Each of the 7 crystals that contain calcium in this table has its density, mean nearest-neighbour distance and band gap given, calculated with LDA in VASP.

```
crystal,density (g/cm³),mean nearest-neighbour distance (Å),band gap (eV)
CaCdSn (P-62m),6.1,2.975,0.0
CaCdO2 (P4/nmm),6.0,2.306,1.2
CaCdSn2O4 (Pm),5.4,2.124,0.8
SrCaTi2O6 (Imm2),4.8,2.014,2.2
CaSiN2 (I-42d),3.4,1.908,4.0
Ba3CaO8 (R-3),4.9,1.805,2.5
CaMg3O8 (R-3),3.4,1.682,3.1
```

Crystals with a larger mean nearest-neighbour distance mostly have a higher density too. SrCaTi2O6 and Ba3CaO8 go against this. SrCaTi2O6 has the larger mean nearest-neighbour distance, 2.014 Å to 1.805 Å, while its density of 4.8 g/cm³ is lower than the 4.9 g/cm³ of Ba3CaO8. The mean nearest-neighbour distance ranges from 1.682 Å for CaMg3O8 up to 2.975 Å for CaCdSn.